Young's modulus, lattice parameter c and bulk modulus of crystals of the CdI2 type

For 8 crystals of the CdI2 type, the Young's modulus, lattice parameter c and bulk modulus were calculated with PET-MAD-S 1.6+D3(BJ) using UPET, and the results are given below.

| crystal | Young's modulus (GPa) | c (Å) | bulk modulus (GPa) |
|---|---|---|---|
| PdO2 | 115 | 4.124 | 74 |
| HfSe2 | 68 | 6.210 | 41 |
| SiSe2 | 63 | 6.106 | 40 |
| SnS2 | 57 | 5.914 | 40 |
| SnSe2 | 49 | 6.168 | 37 |
| HfS2 | 58 | 5.856 | 37 |
| ZrSe2 | 58 | 6.114 | 37 |
| MgCl2 | 39 | 5.803 | 26 |

Among the listed crystals, the bulk modulus of PdO2 is highest and that of MgCl2 is lowest, with 74 GPa and 26 GPa respectively. Crystals with a higher Young's modulus tend to have a higher bulk modulus as well. Against this tendency, the bulk modulus of HfS2 (37 GPa) is lower than that of SnS2 (40 GPa), even though the Young's modulus of HfS2 (58 GPa) is higher than that of SnS2 (57 GPa).